Table of band gap and mean nearest-neighbour distance for crystals of space group I4/m

Listed below are 7 crystals of space group I4/m with their band gap and mean nearest-neighbour distance, all calculated with WC using SIESTA.

```
crystal    band gap (eV)  mean nearest-neighbour distance (Å)
Ca2ZrTiO6           2.86                                2.060
Ba2NbSnO6           0.00                                2.173
Sr2ZrTiO6           2.63                                2.102
ZrO2                3.91                                1.995
HfO2                4.05                                1.975
Sr2HfPbO6           2.04                                2.175
Sr2HfRuO6           0.00                                2.112
```

For the 3 crystals that contain zirconium, the mean band gap is 3.13 eV, against 1.52 eV for the rest. A larger band gap mostly goes with a smaller mean nearest-neighbour distance in this table. The tendency does not hold for Sr2HfPbO6 and Sr2HfRuO6. Although Sr2HfPbO6 has a larger band gap, 2.04 eV against 0.00 eV, its mean nearest-neighbour distance of 2.175 Å is larger than the 2.112 Å of Sr2HfRuO6.